**Table of Debye temperature, lattice parameter a and heat capacity at 300 K for crystals of the Cu3Au type**

Listed here are 7 crystals of the Cu3Au type and their Debye temperature, lattice parameter a and heat capacity at 300 K, each value calculated by UPET 0.3.1 with PET-OMAD-S.

```
crystal  elastic Debye temperature (K)  a (Å)  isobaric heat capacity at 300 K (J/(K·mol of atoms))
IrRu3                           542.55   3.78                                                 23.90
CuIr3                           343.15   3.79                                                 24.53
PtRu3                           503.66   3.80                                                 24.01
Pd3Ru                           390.56   3.84                                                 24.37
NiW3                            274.93   3.86                                                 24.12
Pt3Rh                           285.90   3.88                                                 24.41
LiAu3                           216.96   3.98                                                 24.27
```

On the whole, lattice parameter a runs against Debye temperature: the higher the Debye temperature, the smaller the lattice parameter a, with exceptions. PtRu3 and CuIr3 go against this: PtRu3 has the higher Debye temperature (503.66 K against 343.15 K) but the larger lattice parameter a (3.80 Å against 3.79 Å). The 3 crystals that contain ruthenium have a mean Debye temperature of 478.92 K, the rest 280.24 K.